### Density and lattice parameter a calculated for crystals of space group I4/mmm that contain palladium

We calculated the density and lattice parameter a of 6 crystals of space group I4/mmm that contain palladium with CHGNet 0.3.0 in the chgnet package. The table gives the values. Unlike the other columns, the mean atomic mass did not come from the calculations. It followed directly from the formula.

| crystal | density (g/cm³) | mean atomic mass (u) | a (Å) |
|---|---|---|---|
| NbPd3 | 10.9 | 103.04 | 3.969 |
| VPd3 | 10.4 | 92.55 | 3.898 |
| FeCo2Pd | 9.4 | 70.03 | 3.708 |
| Cu2Pd | 9.9 | 77.84 | 3.041 |
| La2PdO4 | 7.0 | 64.03 | 4.107 |
| TaPd3 | 13.3 | 125.05 | 3.958 |

In this table, the lattice parameter a and the density showed no clear relation. La2PdO4 gave the largest lattice parameter a of all the crystals listed (4.107 Å), and Cu2Pd gave the smallest lattice parameter a (3.041 Å). For VPd3 3.898 Å, NbPd3 3.969 Å, TaPd3 3.958 Å, which differed only in one element taken from further down the same group, the lattice parameter a did not rise or fall consistently.